Below are calculated mean nearest-neighbour distance and density for 10 crystals of space group C2/m that contain molybdenum. Method: EAM, program: LAMMPS 22 Jul 2025. Mean atomic mass is listed for reference. It follows from the formula.

```
crystal,mean nearest-neighbour distance (Å),mean atomic mass (u),density (g/cm³)
Ti3Mo5,2.728,77.92,7.95
Ni2Mo3,2.592,81.05,9.41
Ti2CuMo9,2.698,85.24,9.00
TiMo7,2.719,89.94,9.44
W2Mo3,2.733,131.11,13.76
WMo,2.734,139.90,14.69
W4Mo3,2.733,146.17,15.29
Ta6Mo,2.816,168.81,15.90
Pt6WMo2,2.748,171.80,18.26
W7Mo,2.737,172.85,18.10
```

- The largest mean nearest-neighbour distance belongs to Ta6Mo (2.816 Å), the smallest to Ni2Mo3 (2.592 Å).
- There is a rough trend. A larger mean nearest-neighbour distance usually comes with a higher density.
- Compare Ti3Mo5 and Ni2Mo3: Ti3Mo5 has a mean nearest-neighbour distance of 2.728 Å and Ni2Mo3 one of 2.592 Å, so Ti3Mo5 has the larger mean nearest-neighbour distance. Its density is lower, though: 7.95 g/cm³ for Ti3Mo5, 9.41 g/cm³ for Ni2Mo3.
- With mean nearest-neighbour distance values of 2.728 Å and 2.734 Å, Ti3Mo5 and WMo are almost level. Their density is not, at 7.95 g/cm³ for Ti3Mo5 and 14.69 g/cm³ for WMo.